For 10 crystals of space group P2/m, the table gives the band gaps. These values come from calculations with HSE06, carried out in VASP 6.6.1. Before these calculations, the structures had been relaxed with a different method, PBEsol. The mean atomic mass comes straight from the formula and is not an outcome of the calculations.

```
crystal     band gap (eV)  mean atomic mass (u)
GaIn3Cu4O8          1.755                 49.77
FeRuS4              1.869                 47.53
ZrHf2GeO8           4.325                 54.07
Ti3GeO8             3.192                 28.69
Y6ScInN8            1.461                 50.33
La4H3N3             2.019                 60.07
YScN2               0.921                 40.47
YAl2InN4            2.625                 39.21
FeSeS               1.367                 55.63
Li4ScNbN4           1.855                 22.16
```

Of all the crystals listed, ZrHf2GeO8 has the largest band gap (4.325 eV) and YScN2 the smallest (0.921 eV). We see no systematic link between the band gap and the mean atomic mass among these crystals. FeRuS4 and Li4ScNbN4 have nearly the same band gap, 1.869 eV and 1.855 eV, yet their mean atomic masses differ clearly: 47.53 u against 22.16 u.